Below are 6 crystals that contain scandium with their band gaps. The values come from LDA+SOC calculations in GPAW. Before these calculations, the structures were relaxed with PBE. The mean atomic mass needs no calculation beyond the formula itself.

```
crystal,structure,band gap (eV),mean atomic mass (u)
ScGaN2,P3m1,2.04,35.67
ScAlN2,P3m1,3.06,24.99
ScGa2Au,Heusler,0.00,95.34
ScBN2,P3m1,1.94,20.95
ScZnAlPd,F-43m,0.00,60.93
ScInN2,P3m1,1.32,46.95
```

On the whole, the band gap is smaller where the mean atomic mass is higher. ScGaN2 and ScBN2 go against this: ScGaN2 has the higher mean atomic mass (35.67 u against 20.95 u), yet its band gap is larger (2.04 eV against 1.94 eV). No monotonic trend in the band gap appears down the group in ScBN2 1.94 eV, ScAlN2 3.06 eV, ScGaN2 2.04 eV, ScInN2 1.32 eV.